We calculated the bulk modulus, longitudinal speed of sound and formation energy of 17 crystals that contain silicon with MACE-MPA-0. The calculations used MACE 0.3.16. The table gives the results.

```
crystal,bulk modulus (GPa),longitudinal speed of sound (km/s),formation energy (eV/atom)
Si5Sn2C (Cmm2),66,5.006,0.28
SiGeSn2 (P-4m2),62,4.309,0.08
SiSn2N4 (spinel),196,7.389,-0.12
W2Si3Ge (P4mm),272,6.979,-0.25
SiC (zinc blende),217,11.665,-0.28
ZrTaSiGe (Pmmm),147,5.009,-0.32
MnCoSiGe (P2_1),152,6.135,-0.32
V3MoSi2 (Fmm2),189,6.867,-0.41
Hf2NbNiSi4 (Pm),164,5.524,-0.57
Pt6Si3Ge (C2/m),195,4.394,-0.61
ZrTaCo4Si4 (C2/m),208,6.718,-0.66
MgZnSiS4 (Imma),78,6.101,-0.71
TiSiN2O (Cc),78,6.601,-1.74
ZnCd3Si2Ge2O12 (P1),200,7.116,-1.76
Si2TeO3 (C2),33,4.503,-2.02
Mg2SiGeO6 (C2/m),183,7.940,-2.41
HfSi2GeO8 (P2_1),24,3.810,-2.78
```

Crystals with a higher bulk modulus tend to have a higher longitudinal speed of sound. Compare Pt6Si3Ge with TiSiN2O. The bulk modulus of Pt6Si3Ge is higher, at 195 GPa against 78 GPa. But its longitudinal speed of sound is lower, at 4.394 km/s against 6.601 km/s. The bulk modulus is highest for W2Si3Ge, at 272 GPa, and lowest for HfSi2GeO8, at 24 GPa.